For 7 crystals that contain germanium, the table gives the effective electron mass and band gap as obtained from PW91 calculations carried out with Quantum ESPRESSO 7.5. Before these calculations, the structures were relaxed with a different method, PBEsol. The column with the mean atomic mass is taken from the formula of each crystal rather than computed.

| crystal | mean atomic mass (u) | electron mass (mₑ) | band gap (eV) |
|---|---|---|---|
| Ti2Pt2SiGe (R3m) | 97.77 | 0.542 | 0.91 |
| Si2GeSn3N8 (Pm) | 42.64 | 0.248 | 1.39 |
| GeSnO4 (Cmmm) | 42.56 | 0.188 | 0.95 |
| HfSi4GeN8 (I-4) | 33.97 | 0.509 | 2.54 |
| TiGeO4 (Cmmm) | 30.75 | 0.562 | 1.31 |
| SiGeO4 (Cmmm) | 27.45 | 0.351 | 3.09 |
| Si2GeO6 (C222) | 24.98 | 0.556 | 4.67 |

The largest band gap in the table belongs to Si2GeO6 (4.67 eV), the smallest to Ti2Pt2SiGe (0.91 eV). As a rule, though not always, a crystal with a higher mean atomic mass has a smaller band gap. Si2GeSn3N8 and GeSnO4 show that the rule can fail. The mean atomic mass is higher for Si2GeSn3N8 (42.64 u) than for GeSnO4 (42.56 u), whereas the band gap is larger for Si2GeSn3N8 (1.39 eV) than for GeSnO4 (0.95 eV).